This table collects the band gaps of 6 crystals with the wurtzite structure. The values come from PBE0 calculations carried out in VASP 6.6.1. Prior to the calculations, each structure was relaxed using LDA. The column of mean atomic mass derives from composition alone.

```
crystal,band gap (eV),mean atomic mass (u)
InP,2.37,72.90
InAs,1.27,94.87
BN,7.26,12.41
GaN,4.13,41.87
HgTe,0.55,164.09
AlN,6.46,20.49
```

The largest band gap in the table belongs to BN (7.26 eV), the smallest to HgTe (0.55 eV). Ordered by mean atomic mass, the crystals fall in exactly the reverse sequence of their order by band gap. Crystals that contain nitrogen, 3 in number, show a mean band gap of 5.95 eV, while the others show 1.40 eV. Down the group, the band gap falls at every step: BN 7.26 eV, AlN 6.46 eV, GaN 4.13 eV.